### Results for films that contain titanium: work function and density of states near the Fermi level

The table below lists the work function and density of states near the Fermi level of 11 films that contain titanium, all calculated with PBE in VASP.

```
crystal        crystal structure                     film  work function (eV)  DOS within 0.2 eV of the Fermi level (states/eV per atom)
Ti2Nb(0001)                    –  14 Å, Nb at the surface               4.748                                                        1.7
Ti3Mo4(110)                 C2/m                    4.2 Å               4.325                                                        1.5
Ti2AlHg(110)                   –   8 Å, Hg at the surface               4.148                                                        1.2
TiSi2(100)                  Cmcm                    5.3 Å               4.476                                                        0.9
TiGe2(100)                  Fddd                    6.3 Å               4.035                                                        0.9
TiAlCu2(110)                P4mm                    4.1 Å               4.272                                                        0.9
HfTiSi2(110)              P2_1/m                   15.1 Å               3.354                                                        0.6
Ti2Al3Si(010)                  –  12 Å, Si at the surface               3.911                                                        0.6
Ti3NbN4(110)              P4/mmm                   10.8 Å               2.986                                                        0.4
Zr4TiC5(100)                C2/m                   14.2 Å               3.435                                                        0.4
TiNbO4(100)                I-4m2                    7.8 Å               3.818                                                        0.2
```

The work function ranges from 2.986 eV for Ti3NbN4(110) up to 4.748 eV for Ti2Nb(0001). There is a rough trend that the work function is larger where the density of states near the Fermi level is higher.

The trend breaks for Ti2AlHg(110) and TiSi2(100). Ti2AlHg(110) has a density of states near the Fermi level of 1.2 states/eV per atom and TiSi2(100) one of 0.9 states/eV per atom, yet the work function is 4.148 eV for Ti2AlHg(110) and 4.476 eV for TiSi2(100), so smaller for Ti2AlHg(110). Likewise, HfTiSi2(110) has the higher density of states near the Fermi level when set against TiNbO4(100) (0.6 states/eV per atom and 0.2 states/eV per atom), yet its work function is smaller, with 3.354 eV for HfTiSi2(110) and 3.818 eV for TiNbO4(100).